## Calculated formation energy and density of states near the Fermi level of crystals that contain iridium

The formation energy and density of states near the Fermi level in this table belong to 12 crystals that contain iridium and result from calculations with PBEsol in GPAW. Unlike the other columns, the mean atomic mass comes from the chemical formula, not from a calculation.

| crystal | structure | formation energy (eV/atom) | DOS within 0.2 eV of the Fermi level (states/eV per atom) | mean atomic mass (u) |
|---|---|---|---|---|
| TiIrSi2 | Pmc2_1 | -0.5771 | 0.611 | 74 |
| Al2CoIr | P2_1 | -0.5997 | 0.630 | 76 |
| IrRu3Ge4 | R3 | -0.2944 | 0.699 | 98 |
| PdIrSiGe | Pmn2_1 | -0.5661 | 0.188 | 100 |
| Co2Ir | CdI2 type | 0.0662 | 1.282 | 103 |
| ZrTiIrMo | F-43m | -0.5329 | 0.836 | 107 |
| Pd2IrRuGe2 | P-6m2 | -0.2220 | 0.735 | 109 |
| AlGaIr2 | P4/mmm | -0.6500 | 0.395 | 120 |
| Ti2Ta2NiIr5 | P4mm | -0.5075 | 0.908 | 148 |
| CuIrW2 | Pmm2 | 0.0105 | 0.643 | 156 |
| IrRe3 | I4/mmm | -0.0860 | 0.741 | 188 |
| PtIr | Cmmm | 0.2330 | 1.197 | 194 |

PtIr has the highest formation energy in the table, 0.2330 eV/atom, and AlGaIr2 has the lowest, -0.6500 eV/atom. Sort the table by density of states near the Fermi level, and the formation energy mostly increases along with it. ZrTiIrMo does not fit this tendency: its density of states near the Fermi level is higher than that of CuIrW2 (0.836 states/eV per atom against 0.643 states/eV per atom), yet its formation energy is lower, -0.5329 eV/atom against 0.0105 eV/atom. If you average the formation energy over the 3 crystals that contain titanium, you get -0.5392 eV/atom. For the remaining crystals you get -0.2343 eV/atom.